### Films that contain selenium: ionisation energy and electron affinity

Here we collect 7 films that contain selenium. For each, the ionisation energy and electron affinity were calculated with rVV10, using VASP 6.6.1. All structures had first been relaxed with PBEsol, and the calculations were then done on those structures.

| crystal | crystal structure | film | ionisation energy (eV) | electron affinity (eV) |
|---|---|---|---|---|
| Ta3P3Se2O13(100) | – | 10 Å, Se at the surface | 5.576 | 4.8 |
| MgZnSe2(10-10) | P6_3mc | 10.6 Å | 6.098 | 4.8 |
| InCuSe2(110) | I-42d | 8.2 Å | 5.119 | 4.5 |
| GaAuTeSe(11-20) | R3m | 8.6 Å | 5.189 | 4.4 |
| GaCuSe2(110) | I-42d | 7.9 Å | 5.222 | 4.2 |
| Ti2SeS(100) | Imm2 | 6.6 Å | 4.056 | 4.0 |
| Sn4PbSe5(110) | I4/mmm | 12.0 Å | 4.151 | 3.7 |

There is a general tendency for the ionisation energy to be higher in crystals whose electron affinity is larger. Compare InCuSe2(110) with GaCuSe2(110). Although the electron affinity of InCuSe2(110) (4.5 eV) is larger than that of GaCuSe2(110) (4.2 eV), the ionisation energy of InCuSe2(110) (5.119 eV) is lower than that of GaCuSe2(110) (5.222 eV).